Table of Poisson's ratio, maximum zone-centre phonon frequency without LO shift and volume per atom for crystals that contain indium

The table lists the Poisson's ratio, maximum zone-centre phonon frequency without LO shift and volume per atom of 15 crystals that contain indium, calculated with PET-OMat-S in UPET.

| crystal | Poisson's ratio | max. phonon at Γ, no LO shift (cm⁻¹) | volume per atom (Å³) |
|---|---|---|---|
| InPd2Sn (P4/mmm) | 0.4147 | 147 | 18.6 |
| InAg6Sn (Fm-3m) | 0.4125 | 145 | 19.2 |
| ZrMnInAu (P4mm) | 0.4064 | 181 | 19.3 |
| InNi3AuBi (P3m1) | 0.4043 | 176 | 16.0 |
| InNi2Sn (Heusler) | 0.4000 | 156 | 15.8 |
| In3Cu2Ag2Sn (Pmm2) | 0.3707 | 167 | 20.3 |
| InCuSn (half-Heusler) | 0.3631 | 133 | 22.0 |
| GaInAsN (Pmc2_1) | 0.3251 | 532 | 19.3 |
| InNiSn (half-Heusler) | 0.3071 | 164 | 20.2 |
| ScAl2InN4 (Pm) | 0.2879 | 692 | 12.7 |
| CrAlInCu (P4mm) | 0.2872 | 288 | 15.4 |
| InBSbN (R3m) | 0.2773 | 861 | 17.7 |
| InB2AsP2 (P3m1) | 0.2707 | 709 | 16.5 |
| Al2GaInSb4 (Pm) | 0.2687 | 297 | 31.7 |
| In2Se2S (Imm2) | 0.2324 | 326 | 30.2 |

No crystal here exceeds InBSbN in maximum zone-centre phonon frequency without LO shift, and none falls below InCuSn. As a tendency, the Poisson's ratio is lower in those crystals whose maximum zone-centre phonon frequency without LO shift is higher. ZrMnInAu and InCuSn depart from this pattern. The maximum zone-centre phonon frequency without LO shift is higher for ZrMnInAu (181 cm⁻¹) than for InCuSn (133 cm⁻¹), yet the Poisson's ratio of ZrMnInAu, at 0.4064, is higher than the 0.3631 found for InCuSn. GaInAsN and CrAlInCu form a second exception: GaInAsN has the higher maximum zone-centre phonon frequency without LO shift (532 cm⁻¹ against 288 cm⁻¹), yet its Poisson's ratio is higher (0.3251 against 0.2872).